## Crystals of space group Cm that contain arsenic: density and formation energy

Here are 8 crystals of space group Cm that contain arsenic with their density and formation energy. The values come from PET-OMat-S+D3(BJ) calculations run in UPET 0.3.1.

```
crystal,density (g/cm³),formation energy (eV/atom)
Al2AsP,3.1,-0.491
AlGa3As2P2,4.3,-0.375
Ga2AsP,4.7,-0.343
AlGa2As3,4.7,-0.330
AlGa3SbAs3,5.0,-0.241
In2AsP,5.2,-0.173
Al3In5Sb4As2P2,4.9,-0.120
AlIn4Sb3As2,5.4,-0.093
```

As a rule, a higher density goes along with a higher formation energy in this table, though it doesn't hold for every pair. AlGa3SbAs3 doesn't fit that tendency. Its density is higher than that of Al3In5Sb4As2P2 (5.0 g/cm³ against 4.9 g/cm³), yet its formation energy is lower (−0.241 eV/atom against −0.120 eV/atom). Of all the crystals listed, AlIn4Sb3As2 has the highest density and Al2AsP the lowest density: 5.4 g/cm³ and 3.1 g/cm³, respectively.